Calculated mean nearest-neighbour distance, formation energy and density for crystals that contain vanadium

Listed below are 14 crystals that contain vanadium together with their mean nearest-neighbour distance, formation energy and density, each obtained from a PET-OMat-S calculation in UPET 0.3.1.

\begin{tabular}{lrrr}
\hline
crystal & mean nearest-neighbour distance (Å) & formation energy (eV/atom) & density (g/cm³) \\
\hline
NbVN2 (P3m1) & 1.933 & -0.810 & 5.856 \\
ZrVMoN3 (Imm2) & 1.973 & -0.818 & 7.233 \\
V6BC3 (Amm2) & 2.023 & -0.493 & 6.278 \\
VGeN2 (R-3m) & 2.130 & -0.141 & 6.106 \\
Nb3VN4 (R-3m) & 2.174 & -0.925 & 7.632 \\
Sc2VS4Cl2 (I4/mmm) & 2.394 & -1.393 & 2.192 \\
VRuSi (P-62m) & 2.464 & -0.490 & 7.290 \\
VFeNi6 (Fm-3m) & 2.506 & -0.120 & 8.560 \\
V3Au (Pm-3n) & 2.508 & -0.059 & 10.038 \\
TiVSi2Ge2 (F222) & 2.557 & -0.369 & 5.747 \\
TiTa2VGe4 (P2/m) & 2.564 & -0.059 & 8.955 \\
ZrHfV4 (F-43m) & 2.737 & 0.030 & 7.990 \\
VAlBi (P3\_112) & 2.803 & 0.264 & 8.482 \\
TaVTe8 (P422) & 2.832 & -0.223 & 7.079 \\
\hline
\end{tabular}

In terms of formation energy, VAlBi (0.264 eV/atom) and Sc2VS4Cl2 (-1.393 eV/atom) mark the two ends of the range. On balance, a larger mean nearest-neighbour distance goes with a higher formation energy in this set.

An exception is TaVTe8 compared with V3Au: although the mean nearest-neighbour distance of TaVTe8 is larger (2.832 Å against 2.508 Å), its formation energy is lower (-0.223 eV/atom against -0.059 eV/atom). Likewise, Sc2VS4Cl2 has a larger mean nearest-neighbour distance than NbVN2 (2.394 Å and 1.933 Å respectively), whereas its formation energy, at -1.393 eV/atom, is lower than that of NbVN2, at -0.810 eV/atom.